For 18 crystals that contain gallium I calculated the minimum direct gaps with MS2 in GPAW. The results are in the table that follows. Structural relaxation was done separately, with PBEsol, before the calculations reported here. I derived the mean atomic mass from each formula. It is not an output of the calculations.

<table>
<tr><th>crystal</th><th>mean atomic mass (u)</th><th>minimum direct gap (eV)</th></tr>
<tr><td>Al3GaO6 (R3)</td><td>24.67</td><td>5.27</td></tr>
<tr><td>Sc2AlGaO6 (R3)</td><td>28.26</td><td>5.06</td></tr>
<tr><td>Al5Ga3N8 (Cm)</td><td>28.51</td><td>3.50</td></tr>
<tr><td>AlGaO3 (Cm)</td><td>28.94</td><td>3.61</td></tr>
<tr><td>Al4GaP5 (I-4)</td><td>33.25</td><td>2.43</td></tr>
<tr><td>AlGa2N3 (Cm)</td><td>34.74</td><td>2.76</td></tr>
<tr><td>BaGa2Si2O8 (P-3)</td><td>35.46</td><td>4.72</td></tr>
<tr><td>GaBP2 (R3m)</td><td>35.62</td><td>1.83</td></tr>
<tr><td>Al2GaP3 (I-4m2)</td><td>36.10</td><td>2.29</td></tr>
<tr><td>AlGaIn2O6 (P-6m2)</td><td>42.23</td><td>2.38</td></tr>
<tr><td>AlGa2P3 (Cm)</td><td>43.23</td><td>2.15</td></tr>
<tr><td>Lu2AlGaO6 (R3)</td><td>54.26</td><td>4.44</td></tr>
<tr><td>Ga2Cu2SeS3 (C2)</td><td>55.21</td><td>0.82</td></tr>
<tr><td>GaCo3SnS2 (R-3m)</td><td>61.34</td><td>0.60</td></tr>
<tr><td>Al3GaSbAs3 (Pmm2)</td><td>62.15</td><td>1.27</td></tr>
<tr><td>GaIn2P3 (I-4m2)</td><td>65.38</td><td>1.30</td></tr>
<tr><td>Ga3AlAs4 (Pmm2)</td><td>66.98</td><td>1.31</td></tr>
<tr><td>GaInAsP (Cm)</td><td>72.61</td><td>0.56</td></tr>
</table>

The data show an inverse link between minimum direct gap and mean atomic mass, although some crystals may not follow it. Not every crystal fits. Compared with Al4GaP5, Lu2AlGaO6 has a larger minimum direct gap (4.44 eV versus 2.43 eV) but a higher mean atomic mass (54.26 u versus 33.25 u). Mean minimum direct gap: 4.25 eV for the 6 crystals that contain oxygen, 1.74 eV for the others. Of all entries, Al3GaO6 shows the largest minimum direct gap (5.27 eV), while GaInAsP shows the smallest minimum direct gap (0.56 eV).